# Calculated maximum gap near the Fermi level, distance to the site's neighbours and change in volume per atom of point defects in crystals that contain aluminium

The table lists the maximum gap near the Fermi level, distance to the site's neighbours and change in volume per atom of 9 point defects in crystals that contain aluminium. All values come from calculations with rev-vdW-DF2 in CP2K.

| crystal | crystal structure | defect | max. gap near the Fermi level (eV) | mean distance to neighbours (Å) | change in volume (%) |
|---|---|---|---|---|---|
| AlHO2 | Cmc2_1 | 12.5% Si, +0.8% biaxial strain in the (010) plane | 4.773 | 1.8380 | 3.853 |
| Al2AsP | P-4m2 | Se-doped, cell of 32 atoms | 1.247 | 2.5609 | -0.297 |
| AlAs | zinc blende | Cl-doped, cell of 54 atoms | 1.190 | 2.6609 | 0.350 |
| AlSb | Cmc2_1 | 6.25% Te, +0.5% biaxial strain in the (11-20) plane | 0.850 | 2.7841 | 0.814 |
| Al3In2As5 | Imm2 | S-doped, cell of 30 atoms | 0.469 | 2.5782 | 0.300 |
| LiZrAlPd | F-43m | Mg-doped, cell of 32 atoms | 0.434 | 2.8178 | 1.391 |
| YSc2AlN4 | C2/m | 12.5% Zr, +1% biaxial strain in the (100) plane | 0.400 | 2.2655 | 0.170 |
| Al4BSbAs4 | Cm | Pb-doped, cell of 30 atoms | 0.232 | 2.8060 | 2.403 |
| AlB3P4 | P-4m2 | 6.25% Se | 0.232 | 2.1738 | 1.267 |

No crystal here exceeds AlHO2 with 12.5% Si in change in volume per atom (3.853 %), and none falls below Se-doped Al2AsP (-0.297 %). The table reveals no clear link between the maximum gap near the Fermi level and the change in volume per atom.